## Silicon vacancies in crystals that contain germanium: calculated maximum shift of a host atom and outward shift of the neighbours

This table collects r2SCAN results for the maximum shift of a host atom and outward shift of the neighbours of 7 silicon vacancies in crystals that contain germanium. I performed the calculations with the unnamed plane-wave code.

| crystal | crystal structure | defect | max. shift of a host atom (Å) | mean outward shift of neighbours (Å) |
|---|---|---|---|---|
| Si4GeC2 | R3m | Si vacancy (site 7 of 8), cell of 41 atoms | 1.5 | 0.47 |
| Pt2SiGe | P2_1/m | Si vacancy, cell of 31 atoms | 0.1 | 0.01 |
| WMoSi2Ge2 | Amm2 | Si vacancy (next to 3 Ge, 3 Mo, 2 Si and 2 W), cell of 35 atoms | 0.2 | -0.02 |
| Si9GeSn2 | P31m | Si vacancy (next to 1 Ge, 1 Si and 2 Sn), cell of 35 atoms | 0.4 | -0.24 |
| Si15Ge | Cm | Si vacancy (site 7 of 15), cell of 47 atoms | 1.9 | -0.52 |
| Si2Ge | C2/m | Si vacancy (site 3 of 4), cell of 71 atoms | 2.2 | -0.56 |
| Si8Ge3Sn | Cm | Si vacancy (site 5 of 8), cell of 23 atoms | 2.1 | -0.58 |

In terms of outward shift of the neighbours, the Si vacancy in Si4GeC2 (0.47 Å) and the Si vacancy in Si8Ge3Sn (-0.58 Å) mark the two ends of the set. In general, the maximum shift of a host atom is smaller where the outward shift of the neighbours is larger, although the trend is not strict. An exception: the Si vacancy in Si4GeC2 has a larger outward shift of the neighbours than the Si vacancy in WMoSi2Ge2 (0.47 Å against -0.02 Å), yet its maximum shift of a host atom of 1.5 Å is larger than the 0.2 Å of the Si vacancy in WMoSi2Ge2.